# Calculated defect formation energy and gap between filled and empty levels for a set of point defects in crystals that contain silicon

The following table presents the defect formation energy and gap between filled and empty levels of 6 point defects in crystals that contain silicon, as calculated with PBE using VASP.

| crystal | crystal structure | defect | defect formation energy (eV) | gap between filled and empty levels (eV) |
|---|---|---|---|---|
| Si9Ge5 | Cm | Ge vacancy (site 1 of 5), cell of 27 atoms | 3.430 | 0.00 |
| GeSiC2 | P-4m2 | Ge-on-Si antisite, cell of 32 atoms | 1.265 | 1.54 |
| Si6GeC5 | P31m | Si-on-C antisite (site 1 of 2), cell of 36 atoms | 3.049 | 0.87 |
| Si9Ge | Cm | Ge-on-Si antisite (site 7 of 9), cell of 30 atoms | -0.027 | 0.71 |
| Si3Sn | P-4m2 | Sn vacancy, cell of 31 atoms | 2.826 | 0.06 |
| SiGe5N8 | Pm | Ge vacancy (site 4 of 5), cell of 41 atoms | 8.715 | 0.00 |

As a rule, though with some deviations, the crystals whose gap between filled and empty levels is larger are those whose defect formation energy is lower. The Ge-on-Si antisite in GeSiC2 and the Ge-on-Si antisite in Si9Ge do not follow the tendency. The gap between filled and empty levels is 1.54 eV for the Ge-on-Si antisite in GeSiC2 and 0.71 eV for the Ge-on-Si antisite in Si9Ge, so larger for the Ge-on-Si antisite in GeSiC2, while the defect formation energy of the Ge-on-Si antisite in GeSiC2 (1.265 eV) is higher than that of the Ge-on-Si antisite in Si9Ge (-0.027 eV).